### Calculated maximum zone-centre phonon frequency without LO shift, mean nearest-neighbour distance and basal-plane lattice thermal conductivity at 300 K for crystals of two elements

Calculations with r2SCAN, run in the unnamed plane-wave code, gave the maximum zone-centre phonon frequency without LO shift, mean nearest-neighbour distance and basal-plane lattice thermal conductivity at 300 K of 13 crystals of two elements, which are listed in the table.

```
crystal,"max. phonon at Γ, no LO shift (cm⁻¹)",mean nearest-neighbour distance (Å),basal-plane lattice thermal conductivity at 300 K (W/(m K))
GeO2 (P4_12_12),947.71,1.7445,5.86
Al2O3 (R-3c),758.24,1.8559,34.89
HgO (P3_221),596.83,2.0324,1.05
InN (wurtzite),573.28,2.1613,122.12
Si3Ge (R3m),499.66,2.3661,86.06
SiGe (P-6m2),488.75,2.3986,55.32
CaF2 (rutile),435.30,2.2465,6.73
InP (P4_2/mnm),347.86,2.5369,23.80
ZnS (R3m),340.90,2.3335,33.11
CdS (R3m),295.26,2.5445,12.23
HgS (R3m),278.84,2.5655,0.89
InAs (wurtzite),211.95,2.6431,26.57
InSb (wurtzite),175.23,2.8364,13.46
```

InN gave the highest basal-plane lattice thermal conductivity at 300 K of all the crystals listed (122.12 W/(m K)), and HgS gave the lowest basal-plane lattice thermal conductivity at 300 K (0.89 W/(m K)). Within this set, knowing the basal-plane lattice thermal conductivity at 300 K of a crystal said little about its maximum zone-centre phonon frequency without LO shift. The basal-plane lattice thermal conductivity at 300 K decreased step by step along ZnS 33.11 W/(m K), CdS 12.23 W/(m K), HgS 0.89 W/(m K), where only one element changed, going down its group.